This table holds calculated defect formation energy, maximum shift of a host atom, outward shift of the neighbours and density of states near the Fermi level for 9 point defects in crystals that contain aluminium. The method was PBEsol, run in VASP 6.6.1.

```
crystal,crystal structure,defect,defect formation energy (eV),max. shift of a host atom (Å),mean outward shift of neighbours (Å),DOS within 0.4 eV of the Fermi level (states/eV per atom)
AlRu,R-3m,"Ru vacancy, +1% biaxial strain in the (111) plane, cell of 31 atoms",1.7,0.016,0.0,0.7
Ti2AlMo,Heusler,"Mo-on-Ti antisite, cell of 32 atoms",0.4,0.040,0.0,0.7
Zr2AlN,P6_3/mmc,"Al-on-N antisite, cell of 32 atoms",7.6,0.206,0.2,0.4
Al4CoNiRu2,R-3m,"Ni-on-Al antisite (14-fold site), cell of 32 atoms",2.1,0.035,0.0,0.4
AlIr,CsCl type,"Ir-on-Al antisite, cell of 32 atoms",5.8,0.049,0.0,0.4
TiTaAl6,P4/mmm,"Al vacancy (next to 8 Al and 4 Ti), cell of 31 atoms",2.4,0.037,0.0,0.4
ZrAl3,I4/mmm,"Zr vacancy, cell of 31 atoms",2.9,0.130,-0.1,0.3
Al4Ni3Pt,P4/mmm,"Al-on-Pt antisite, cell of 32 atoms",1.7,0.058,0.0,0.4
Al3Pt2,P-3m1,"Pt-on-Al antisite (11-fold site), cell of 45 atoms",-0.1,0.233,0.0,0.2
```

Here density of states near the Fermi level and maximum shift of a host atom mostly move in opposite directions. A higher density of states near the Fermi level usually comes with a smaller maximum shift of a host atom. The Mo-on-Ti antisite in Ti2AlMo and the Ni-on-Al antisite in Al4CoNiRu2 break the pattern. With 0.7 states/eV per atom against 0.4 states/eV per atom, the Mo-on-Ti antisite in Ti2AlMo has the higher density of states near the Fermi level. Its maximum shift of a host atom of 0.040 Å is larger than the 0.035 Å of the Ni-on-Al antisite in Al4CoNiRu2. Of all the crystals here, the Pt-on-Al antisite in Al3Pt2 has the largest maximum shift of a host atom: 0.233 Å. At the other end sits the Ru vacancy in AlRu, with 0.016 Å. The defect energies are for neutral defects. Atoms added or removed come from, or go to, the pure elements.